Table of change in volume per atom and distance to the site's neighbours for point defects in crystals that contain bismuth

We calculated the change in volume per atom and distance to the site's neighbours of 12 point defects in crystals that contain bismuth with MACE-MPA-0+D3(BJ), using MACE 0.3.16, and collected the results in this table.

| crystal | crystal structure | defect | change in volume (%) | mean distance to neighbours (Å) |
|---|---|---|---|---|
| Bi2SiO5 | Cmc2_1 | Ge-doped, cell of 32 atoms | 0.80 | 2.15 |
| Ti4Bi2O11 | C2/m | P-doped, cell of 34 atoms | 3.20 | 2.15 |
| CuBiSCl2 | Cmcm | As-doped, cell of 30 atoms | 2.04 | 2.31 |
| Bi2SO5 | Aem2 | Sn-doped, cell of 32 atoms | −1.96 | 2.46 |
| Sc2BiSbTe2Se4 | P1 | P-doped, cell of 30 atoms | −1.18 | 2.65 |
| BiI | C2/m | Si-doped, cell of 24 atoms | −1.73 | 2.78 |
| BiSb3Te4Se2 | R3m | 16.7% Mg | −1.78 | 2.92 |
| BiTeI | P6_3mc | Se-doped, cell of 24 atoms | −0.40 | 2.94 |
| Bi5SbSe6 | P3m1 | Sn-doped, cell of 36 atoms | −0.41 | 3.00 |
| Bi2Sb2Te3Se3 | R3m | 16.7% I | 0.58 | 3.13 |
| BiSbTe2S | R3m | Br-doped, cell of 35 atoms | 1.28 | 3.13 |
| Bi2Sb4Te9 | P-1 | I-doped, cell of 30 atoms | 1.10 | 3.22 |

P-doped Ti4Bi2O11 comes out on top for change in volume per atom with 3.20 %, while Sn-doped Bi2SO5 sits at the bottom with −1.96 %. For this set, the change in volume per atom and the distance to the site's neighbours look largely unrelated.